UPET 0.3.1 calculations with PET-OMat-S provided the maximum shift of a host atom and defect formation energy of the 6 point defects in crystals that contain gallium in the table.

```
crystal      crystal structure                                                     defect  max. shift of a host atom (Å)  defect formation energy (eV)
GaInCu2O4                P-3m1                               In vacancy, cell of 31 atoms                          0.118                           5.5
InGaZnO4                   R3m                        Ga-on-In antisite, cell of 28 atoms                          0.125                          -0.1
Ga3In2As3P2                 Cm  P-on-Ga antisite (next to 1 As and 3 P), cell of 30 atoms                          0.140                           2.3
Ga3SbP2                  I-4m2                         Sb-on-P antisite, cell of 30 atoms                          0.254                           0.6
Ga2CS                      R3m                 Ga vacancy (3-fold site), cell of 27 atoms                          0.268                           4.7
Ga3InAs4                 P-43m                          As interstitial, cell of 33 atoms                          1.312                           2.6
```

No clear relation between the maximum shift of a host atom and the defect formation energy is apparent in the table. The largest and smallest values of the maximum shift of a host atom are those of the As interstitial in Ga3InAs4 (1.312 Å) and the In vacancy in GaInCu2O4 (0.118 Å).

The pure elements serve as the reference for exchanged atoms in the defect energies, all defects being neutral.